## Band gap on the k-point mesh, volume per atom, formation energy and maximum atomic spin moment for crystals that contain iron

This table gives the band gap on the k-point mesh, volume per atom, formation energy and maximum atomic spin moment of 14 crystals that contain iron. The values come from PBE+U calculations run in VASP 6.6.1. A gap below 0.1 eV counts as zero.

```
crystal      structure  gap on the k-point mesh (eV)  volume per atom (Å³)  formation energy (eV/atom)  max. spin moment of an atom (μB)
Li3NbFe4O8        C2/m                          2.13                  10.2                       -2.07                              3.73
AlFe2O4            R3m                          0.20                  10.5                       -2.23                              4.30
FeCo2MoO6           R3                          0.43                  10.7                       -1.58                              4.25
YV3Fe4O12         C2/m                          1.85                  10.8                       -2.15                              4.27
VFe5O8            C2/m                          1.61                  11.5                       -1.78                              4.27
Ca2NbFeO6       P2_1/m                          2.09                  12.1                       -2.94                              4.27
NaLiFe2F7         Imma                          1.61                  13.0                       -2.80                              4.42
CaFeCuF6         P-31c                          0.19                  13.8                       -2.84                              4.32
LiHf2FeF11        C2/m                          4.26                  14.0                       -3.76                              3.80
CaFe2As2O8          P1                          2.24                  14.9                       -2.03                              3.74
Cs4Fe3CoF12       R-3m                          2.31                  17.2                       -2.73                              3.77
KBaFeO3           Cmce                          3.19                  18.5                       -2.22                              4.10
Rb2KFeO3          C2/m                          2.26                  20.6                       -1.61                              4.13
K5FeO4            Pmmn                          1.70                  20.6                       -1.53                              4.17
```

In most cases, the crystal with the larger band gap on the k-point mesh has the smaller maximum atomic spin moment. Some pairs break this pattern. Against the trend, the maximum atomic spin moment of KBaFeO3 is larger than that of Li3NbFe4O8, at 4.10 μB against 3.73 μB. This holds although the band gap on the k-point mesh of KBaFeO3 is larger, at 3.19 eV against 2.13 eV. NaLiFe2F7 has the largest maximum atomic spin moment, with 4.42 μB. Li3NbFe4O8 has the smallest, with 3.73 μB.